For 15 crystals of space group Fm-3m, the table shows minimum direct gap, density and volume per atom. These are results of PBE calculations run in the unnamed code.

```
crystal    minimum direct gap (eV)  density (g/cm³)  volume per atom (Å³)
ScTaPb2O6                    2.604              8.9                  13.8
ZrSnPb2O6                    2.474              8.4                  14.3
LiInTl2F6                    4.083              6.8                  15.8
Sr2HfSnO6                    3.782              6.7                  14.1
Ba2TiSnO6                    2.758              6.5                  13.7
SbF3                         3.447              6.4                  11.6
Sr2MgWO6                     2.957              6.3                  12.7
K2TaAsO6                     1.732              6.1                  11.8
Ba2CaTeO6                    3.092              5.8                  15.3
YF3                          6.075              5.6                  10.9
NaYZr2O6                     2.479              4.6                  14.0
Tl2SnCl6                     2.453              4.5                  30.1
Cs3AlF6                      6.258              4.3                  20.9
CsTlCl3                      1.563              4.0                  36.5
K2LuAgCl6                    3.836              3.2                  29.9
```

The minimum direct gap ranges from 1.563 eV for CsTlCl3 to 6.258 eV for Cs3AlF6. No clear pattern links the volume per atom to the minimum direct gap among these crystals. Sr2HfSnO6 and K2LuAgCl6 have nearly the same minimum direct gap (3.782 eV and 3.836 eV) but clearly different volume per atom: 14.1 Å³ against 29.9 Å³.